# The gap between filled and empty levels and defect formation energy of tellurium vacancies from calculation

The following table reports calculated values of the gap between filled and empty levels and defect formation energy for 13 tellurium vacancies, obtained at the r2SCAN level in GPAW.

| crystal | crystal structure | defect | gap between filled and empty levels (eV) | defect formation energy (eV) |
|---|---|---|---|---|
| MgCd2Hg3Te6 | P3m1 | Te vacancy (next to 3 Hg and 1 Mg), cell of 35 atoms | 0.715 | 1.53 |
| Al4TeSeS2 | – | Te vacancy, sheet, cell of 31 atoms | 1.461 | 2.26 |
| As2Te3 | – | Te vacancy (site 2 of 2), sheet, cell of 29 atoms | 1.260 | 0.62 |
| Y2TeO2 | I4/mmm | Te vacancy, cell of 24 atoms | 0.094 | 3.91 |
| BiSbTe2Se | – | Te vacancy (site 3 of 4), sheet, cell of 19 atoms | 0.552 | 1.60 |
| ZnCdTe2 | P3m1 | Te vacancy (next to 1 Cd and 3 Zn), cell of 35 atoms | 1.161 | 3.28 |
| ZnCd4Te5 | R3m | Te vacancy (site 1 of 5), cell of 29 atoms | 1.164 | 2.96 |
| Ga2Te5 | I4/m | Te vacancy (3-fold site), cell of 27 atoms | 0.931 | 2.24 |
| SrTe | rock salt | Te vacancy, cell of 31 atoms | 0.379 | 4.66 |
| Zn3Te2Se | P3m1 | Te vacancy (site 3 of 4), cell of 35 atoms | 1.044 | 3.53 |
| SrGa2Te4 | Cccm | Te vacancy (site 1 of 2), cell of 27 atoms | 0.745 | 2.16 |
| Al2TeSe | – | Te vacancy, sheet, cell of 35 atoms | 1.311 | 2.41 |
| Ge4Te3Se | Cm | Te vacancy (site 2 of 2), cell of 23 atoms | 0.390 | 1.86 |

The largest gap between filled and empty levels in the set belongs to the Te vacancy in Al4TeSeS2 (1.461 eV), and the smallest to the Te vacancy in Y2TeO2 (0.094 eV). No consistent connection between the defect formation energy and the gap between filled and empty levels emerges from these data.